For 9 crystals of space group P-4m2, we calculated the longitudinal speed of sound, minimum direct gap, elastic constant C11 and elastic constant C13 with r2SCAN, using VASP 6.6.1. The results are collected in the table below.

```
crystal   longitudinal speed of sound (km/s)  minimum direct gap (eV)  C11 (GPa)  C13 (GPa)
In2SbP                                  4.11                     0.18       94.9         41
HgCdTe2                                 2.98                     0.26       63.4         35
GaInAs2                                 4.57                     0.29      119.8         48
In2AsP                                  4.54                     0.53      113.7         49
GaBAs2                                  6.09                     0.96      204.8         59
GaBP2                                   7.99                     1.00      247.1         70
MgHgS2                                  4.08                     1.51       91.3         52
CsKCdSe2                                3.00                     1.52       36.1         19
GaBN2                                   9.78                     3.94      535.1        176
```

Crystals with a higher elastic constant C11 tend to have a higher longitudinal speed of sound as well, though not necessarily without exceptions. The trend does not hold for HgCdTe2 and CsKCdSe2. Although the elastic constant C11 of HgCdTe2 is higher (63.4 GPa versus 36.1 GPa), its longitudinal speed of sound (2.98 km/s) is lower than that of CsKCdSe2 (3.00 km/s). The longitudinal speed of sound is highest for GaBN2 (9.78 km/s) and lowest for HgCdTe2 (2.98 km/s).